Collected here are the maximum zone-centre phonon frequency without LO shift and entropy at 298 K of 8 crystals of space group P-3m1, as obtained from PET-OMAD-S calculations in UPET.

| crystal | max. phonon at Γ, no LO shift (cm⁻¹) | entropy at 298 K (J/(K·mol of atoms)) |
|---|---|---|
| SrGa2H2 | 1314.20 | 24.9 |
| SrAl2H2 | 1278.26 | 20.7 |
| CdPb2Te3 | 115.10 | 54.1 |
| TaNbC2 | 657.12 | 19.4 |
| BaCd2As2 | 161.28 | 43.7 |
| BaMg2Bi2 | 216.91 | 44.2 |
| SrCd2Sb2 | 139.73 | 48.5 |
| SrIn2H2 | 1088.00 | 30.9 |

On the whole, a higher maximum zone-centre phonon frequency without LO shift goes with a lower entropy at 298 K in this table. For SrGa2H2 and TaNbC2 the tendency does not hold. With 1314.20 cm⁻¹, the maximum zone-centre phonon frequency without LO shift of SrGa2H2 is higher than the 657.12 cm⁻¹ of TaNbC2, yet its entropy at 298 K, 24.9 J/(K·mol of atoms), is higher than 19.4 J/(K·mol of atoms). Each step of the series SrAl2H2 20.7 J/(K·mol of atoms), SrGa2H2 24.9 J/(K·mol of atoms), SrIn2H2 30.9 J/(K·mol of atoms), in which one element is exchanged for the next heavier member of its group, brings a rise in entropy at 298 K.